Calculations with PBEsol in VASP 6.6.1 give the elastic constant C44, elastic constant C13 and Grüneisen parameter of the 8 crystals of space group P6_3/mmc that contain silver collected in the table.

```
crystal,C44 (GPa),C13 (GPa),Grüneisen parameter at 300 K
BaAgBi,23.41,20.96,1.24
BaAgSb,26.91,26.06,1.34
SrAgP,35.23,33.00,1.50
AlAgO2,20.10,73.59,1.30
TiAlAg,51.24,74.36,1.79
GaAgO2,16.39,84.02,1.31
InAgO2,11.53,90.33,0.98
ScAgO2,12.90,91.00,1.03
```

The elastic constant C44 ranges from 11.53 GPa for InAgO2 to 51.24 GPa for TiAlAg. Crystals with a higher elastic constant C44 mostly have a larger Grüneisen parameter as well. Not every pair fits, however. For BaAgBi and GaAgO2 the elastic constant C44 is 23.41 GPa and 16.39 GPa, and the Grüneisen parameter is 1.24 and 1.31, so the higher elastic constant C44 here goes with the smaller Grüneisen parameter.